Each of the 9 crystals that contain oxygen in this table has its band gap, mean nearest-neighbour distance, formation energy and effective electron mass from a PBEsol calculation run in VASP.

| crystal | structure | band gap (eV) | mean nearest-neighbour distance (Å) | formation energy (eV/atom) | electron mass (mₑ) |
|---|---|---|---|---|---|
| AlHgNO | Pmma | 1.933 | 1.8621 | -1.1117 | 0.592 |
| Sn2Pb3O7 | I4/mmm | 1.859 | 2.1701 | -1.3802 | 0.345 |
| Na6SO5 | P3 | 1.359 | 1.9504 | -1.0690 | 0.597 |
| Si3GeO8 | P3 | 4.696 | 1.6257 | -2.5705 | 0.624 |
| Li2PbSb2O7 | I4/mmm | 0.497 | 2.0446 | -1.6099 | 0.379 |
| SrZr2PbO6 | Pmm2 | 3.356 | 2.1454 | -2.9707 | 0.639 |
| La5ScO9 | P3m1 | 3.252 | 2.3321 | -3.4677 | 1.657 |
| BaSrO4 | Cmmm | 2.419 | 1.8564 | -1.9913 | 0.579 |
| Zn3AlGa2In3O12 | Cm | 1.366 | 1.9635 | -1.8665 | 0.209 |

No other crystal in the table reaches the band gap of Si3GeO8, 4.696 eV, and none falls below that of Li2PbSb2O7, 0.497 eV. A higher formation energy generally goes with a smaller band gap here, although individual crystals may not follow it. AlHgNO and Li2PbSb2O7 do not fit the pattern. The formation energy of AlHgNO, -1.1117 eV/atom, is higher than that of Li2PbSb2O7, -1.6099 eV/atom, but its band gap is larger: 1.933 eV versus 0.497 eV.